# Fermi velocity and density of states near the Fermi level: results for crystals of space group P3m1 that contain nitrogen

Here are the calculated Fermi velocity and density of states near the Fermi level of 6 crystals of space group P3m1 that contain nitrogen. Method: WC, run in SIESTA. The structures were relaxed beforehand with PBEsol. Mean atomic masses come from the formulas, not from the calculations.

| crystal | mean atomic mass (u) | mean Fermi velocity (×10⁵ m/s) | DOS within 0.2 eV of the Fermi level (states/eV per atom) |
|---|---|---|---|
| NbVN2 | 42.97 | 2.8 | 0.514 |
| AlWCN | 59.21 | 4.0 | 0.242 |
| TiTaCN | 63.71 | 4.4 | 0.270 |
| ZrTaCN | 74.55 | 5.2 | 0.210 |
| TaMoCN | 75.73 | 3.3 | 0.401 |
| HfTaCN | 96.36 | 5.1 | 0.194 |

Across the table, the Fermi velocity ranges from 2.8 ×10⁵ m/s for NbVN2 to 5.2 ×10⁵ m/s for ZrTaCN. Where the density of states near the Fermi level is higher, the Fermi velocity is usually lower. The trend fails for TiTaCN and AlWCN. TiTaCN has the higher density of states near the Fermi level of the two, 0.270 states/eV per atom against 0.242 states/eV per atom. Still, its Fermi velocity is higher, at 4.4 ×10⁵ m/s against 4.0 ×10⁵ m/s.